Calculations with BEEF-vdW in VASP gave the maximum gap near the Fermi level and maximum atomic spin moment shown below for 18 point defects in crystals that contain oxygen. Before these calculations, all structures had been relaxed with r2SCAN.

```
crystal    crystal structure                      defect  max. gap near the Fermi level (eV)  max. spin moment of an atom (μB)
InGaZnO4                 R3m  Sr-doped, cell of 28 atoms                               1.574                             0.075
Ba2LaNbO6               C2/m                      25% Sn                               3.217                             0.076
BaZrO3      cubic perovskite   P-doped, cell of 40 atoms                               1.387                             0.320
LaNbO4                  C2/c  Sr-doped, cell of 24 atoms                               4.212                             0.071
Ca2Sn3O8                C2/m  Ga-doped, cell of 26 atoms                               2.788                             0.147
SrTiO3      cubic perovskite   C-doped, cell of 40 atoms                               0.226                             0.688
MoO3                  P2_1/c  Lu-doped, cell of 32 atoms                               1.022                             0.693
In2Si2O7                C2/m  As-doped, cell of 44 atoms                               0.796                             0.350
BaCu2O2             I4_1/amd   P-doped, cell of 30 atoms                               1.114                             0.200
Ba2CuO2F                R-3m  Mg-doped, cell of 42 atoms                               1.479                             0.046
ScTaO4                  P2/c  Mo-doped, cell of 24 atoms                               2.431                             0.781
SrHfO3                I4/mcm   K-doped, cell of 30 atoms                               4.232                             0.066
Cd2SnO4                 Pbam  Al-doped, cell of 28 atoms                               0.841                             0.153
ZnAlNO                Pmc2_1  As-doped, cell of 32 atoms                               0.718                             0.280
AlCuO2              P6_3/mmc  Cd-doped, cell of 32 atoms                               1.053                             0.173
Ba2ZrO4               I4/mmm  Cs-doped, cell of 35 atoms                               3.228                             0.140
BiFeO3                   R3c  Cr-doped, cell of 30 atoms                               0.657                             3.779
YGaO3                   Pnma  Zn-doped, cell of 40 atoms                               3.815                             0.153
```

Most crystals with a larger maximum gap near the Fermi level show a smaller maximum atomic spin moment. Compare Mo-doped ScTaO4 and Al-doped Cd2SnO4. The maximum gap near the Fermi level is 2.431 eV for Mo-doped ScTaO4 and 0.841 eV for Al-doped Cd2SnO4, and the maximum atomic spin moment is 0.781 μB for Mo-doped ScTaO4 and 0.153 μB for Al-doped Cd2SnO4. The crystal with the larger maximum gap near the Fermi level thus has the larger maximum atomic spin moment, against the tendency. Cr-doped BiFeO3 has the largest maximum atomic spin moment in the table, 3.779 μB, and Mg-doped Ba2CuO2F the smallest, 0.046 μB.